Table of formation energy and band gap for crystals of space group Cm

The following 13 crystals of space group Cm are shown with formation energy and band gap. The calculations used HSE06 and were run in the unnamed plane-wave code.

| crystal | formation energy (eV/atom) | band gap (eV) |
|---|---|---|
| Cu2AgC3S3N3 | 0.1426 | 3.31 |
| GeSn2TeSe3 | -0.2167 | 0.00 |
| Al4In2Sb4AsP | -0.2751 | 0.38 |
| B2AsP | -0.2802 | 1.72 |
| ZnAu2SnSe3S | -0.3113 | 0.50 |
| FeCoNi4Pt3 | -0.3673 | 0.00 |
| ZnAg2SnSe3S | -0.4640 | 0.81 |
| ZnCu2SnSe3S | -0.5394 | 0.80 |
| TaW2CN2 | -0.5541 | 0.00 |
| ZnCd2Hg2S5 | -0.5983 | 1.44 |
| InCdAgSe3 | -0.6097 | 0.74 |
| Al4CoPd4 | -0.7302 | 0.00 |
| Mg2ZrTi3O10 | -3.1935 | 4.73 |

Sorting these crystals by formation energy gives no clear order in band gap. The band gap shows no steady trend along ZnCu2SnSe3S 0.80 eV, ZnAg2SnSe3S 0.81 eV, ZnAu2SnSe3S 0.50 eV, where one element moves down its group.